Calculations with SevenNet-0 in SevenNet gave the distance to the site's neighbours and change in volume per atom of 15 lanthanum-doped crystals. The table shows the results.

| crystal | crystal structure | defect | mean distance to neighbours (Å) | change in volume (%) |
|---|---|---|---|---|
| TaIrO4 | Pmn2_1 | La-doped, cell of 24 atoms | 2.355 | 4.28 |
| YNi | Pnma | La-doped, cell of 32 atoms | 2.972 | 0.75 |
| Sr3Ti2O7 | I4/mmm | La-doped, cell of 48 atoms | 2.740 | -0.09 |
| Sr2Ca2SiGe | Pmn2_1 | La-doped, cell of 24 atoms | 3.085 | 0.90 |
| SrTiO3 | P4/mmm | La-doped, +1% biaxial strain in the (001) plane, cell of 30 atoms | 2.759 | -0.20 |
| BaSrHfTiO6 | F-43m | La-doped, cell of 40 atoms | 2.788 | -0.83 |
| Sc2Si2O7 | C2/m | La-doped, cell of 33 atoms | 2.466 | 2.94 |
| MgZn2O3 | Pmm2 | La-doped, cell of 48 atoms | 2.285 | 3.41 |
| HfSnO4 | Pmn2_1 | La-doped, cell of 24 atoms | 2.352 | 5.45 |
| Ba5Si3 | P4/ncc | La-doped, cell of 32 atoms | 3.673 | -0.58 |
| ZrHf2TiO8 | P-42m | La-doped, cell of 48 atoms | 2.442 | 3.06 |
| YTaO4 | P2_1 | La-doped, cell of 24 atoms | 2.435 | 1.59 |
| SrCaF4 | R-3m | La-doped, cell of 24 atoms | 2.463 | 5.70 |
| SrPt3P | P4/nmm | La-doped, cell of 30 atoms | 3.284 | 0.15 |
| ThTiB4 | Cmmm | La-doped, cell of 24 atoms | 2.910 | 0.33 |

Crystals with a larger change in volume per atom mostly have a smaller distance to the site's neighbours. An exception is La-doped Sr2Ca2SiGe. Its change in volume per atom of 0.90 % is larger than the -0.09 % of La-doped Sr3Ti2O7. Its distance to the site's neighbours of 3.085 Å is larger than the 2.740 Å of La-doped Sr3Ti2O7. The distance to the site's neighbours is largest for La-doped Ba5Si3, at 3.673 Å. It is smallest for La-doped MgZn2O3, at 2.285 Å. Crystals that contain oxygen number 9. On average their distance to the site's neighbours is 2.514 Å, against 3.064 Å for the others.